For 18 crystals of four elements, we worked out the minimum direct gap and mean nearest-neighbour distance. The method was PBEsol, and the program was GPAW. The table shows the values. Unlike the other columns, the mean atomic mass is not calculated. It is taken from the formula.

| crystal | mean atomic mass (u) | minimum direct gap (eV) | mean nearest-neighbour distance (Å) |
|---|---|---|---|
| Sr2ZrSnO6 (Fm-3m) | 48.12 | 4.2 | 2.21 |
| RbKMg2F6 (P4/mmm) | 28.72 | 7.4 | 2.17 |
| Cs2AlCuCl6 (P-3m1) | 56.90 | 2.2 | 2.60 |
| TiHgB2O6 (R-3) | 36.61 | 2.5 | 1.54 |
| CsZr2BiO6 (P4/mmm) | 62.03 | 2.6 | 2.22 |
| SrCaTi2O6 (Pmm2) | 31.94 | 2.3 | 2.02 |
| ZrHf2TiS8 (I-4) | 62.71 | 0.6 | 2.42 |
| MgZnSi2O6 (C2/c) | 24.18 | 4.1 | 1.71 |
| Zn2BeHg3S6 (Cm) | 77.83 | 0.5 | 2.31 |
| Cs2LiInCl4 (P4mm) | 66.17 | 3.2 | 2.87 |
| CsMg4AsN2 (P4/mmm) | 41.63 | 0.4 | 2.40 |
| Be3HgSe2S2 (Pmm2) | 56.21 | 1.5 | 2.21 |
| LuScAl2O6 (P-6m2) | 36.99 | 2.6 | 2.04 |
| Mg2SiSnAs4 (I-4) | 61.89 | 1.0 | 2.46 |
| HfCd2GeO6 (R3) | 57.19 | 2.1 | 1.98 |
| BaAgTeF (P4/nmm) | 97.95 | 1.5 | 2.75 |
| ZrZnCu2S4 (I-42m) | 51.49 | 1.1 | 2.31 |
| ZrHfTi2O8 (C222) | 41.12 | 2.3 | 1.98 |

Crystals with a larger mean nearest-neighbour distance mostly have a higher mean atomic mass as well. This is a trend, not a strict rule. The trend does not hold for CsMg4AsN2 and HfCd2GeO6. CsMg4AsN2 has a mean nearest-neighbour distance of 2.40 Å and HfCd2GeO6 one of 1.98 Å. Still, the mean atomic mass of CsMg4AsN2 is lower: 41.63 u against 57.19 u.